For 8 films that contain iron, the density of states near the Fermi level, work function and net spin moment per atom were calculated with PW91, using VASP. The results are given in the table below. Before these calculations, the structures were relaxed with PBE.

| crystal | crystal structure | film | DOS within 0.2 eV of the Fermi level (states/eV per atom) | work function (eV) | net moment per atom (μB) |
|---|---|---|---|---|---|
| FeB(001) | Pnma | 8.0 Å | 0.69 | 4.76 | 0.84 |
| FeCl2(100) | rutile | 14.9 Å | 1.06 | 5.90 | 1.33 |
| Fe3Si(111) | Cu3Au type | 8.3 Å | 0.76 | 4.84 | 1.64 |
| FeNi(11-20) | R-3m | 8.8 Å | 1.11 | 4.34 | 1.69 |
| FeCo5Ru(100) | – | 8 Å, Ru at the surface | 1.45 | 4.58 | 1.76 |
| Fe2Ni(001) | I4/mmm | 22.2 Å | 0.89 | 4.65 | 1.92 |
| Fe2Co5(100) | – | 8 Å, Fe at the surface | 1.27 | 4.33 | 1.99 |
| Fe3Pt(111) | Cu3Au type | 8.6 Å | 1.25 | 4.87 | 2.18 |

Among these crystals, the net spin moment per atom of Fe3Pt(111) is the largest, at 2.18 μB. That of FeB(001) is the smallest, at 0.84 μB. Crystals with a higher density of states near the Fermi level tend to have a larger net spin moment per atom as well. An exception is found in FeNi(11-20) and Fe2Ni(001): although the density of states near the Fermi level of FeNi(11-20) is higher (1.11 states/eV per atom against 0.89 states/eV per atom), its net spin moment per atom is smaller than that of Fe2Ni(001) (1.69 μB against 1.92 μB).